### Calculated maximum atomic spin moment, volume per atom and density for crystals that contain nickel

We ran WC calculations in SIESTA for 9 crystals that contain nickel, and the table shows the resulting maximum atomic spin moment, volume per atom and density.

```
crystal     structure  max. spin moment of an atom (μB)  volume per atom (Å³)  density (g/cm³)
NiO         rock salt                             1.289                   8.9            6.989
NiCuO2           R-3m                             0.785                  10.1            6.313
MnFeCo3Ni3       R-3m                             2.820                  10.7            9.029
NiF2           rutile                             1.587                  10.9            4.893
Fe3Ni2           R-3m                             2.727                  11.1            8.495
NiAgO2           R-3m                             0.651                  11.2            7.357
NiAuO2           R-3m                             0.723                  11.3           10.604
NiCu2Ru        P4/mmm                             0.703                  11.8           10.074
MnNi        CsCl type                             3.432                  11.9            7.913
```

If you compare density with maximum atomic spin moment row by row, no consistent trend shows up. The largest maximum atomic spin moment in this set belongs to MnNi (3.432 μB). The smallest belongs to NiAgO2 (0.651 μB).